Below are PBE+D4 values of ionisation energy, band gap and electron affinity for 6 sheets that contain sulfur, obtained with VASP 6.6.1. Structures were relaxed beforehand with PBE+D3(BJ).

| crystal | form | ionisation energy (eV) | band gap (eV) | electron affinity (eV) |
|---|---|---|---|---|
| Ga2SeS | 2 layers | 5.691 | 1.751 | 3.940 |
| GaS | 4 layers | 5.697 | 1.732 | 3.952 |
| BiSbS2I2 | single layer | 5.551 | 1.620 | 3.931 |
| In2SeS | 2 layers | 5.752 | 1.263 | 4.489 |
| In3Se2S | 2 layers | 5.767 | 1.191 | 4.576 |
| InS | 4 layers | 5.866 | 1.081 | 4.785 |

Among these crystals, InS shows the largest electron affinity and BiSbS2I2 the smallest, with 4.785 eV and 3.931 eV. The ranking by ionisation energy matches the ranking by electron affinity without exception. Averaged over the 3 crystals that contain indium, the electron affinity is 4.617 eV. The remaining crystals average 3.941 eV.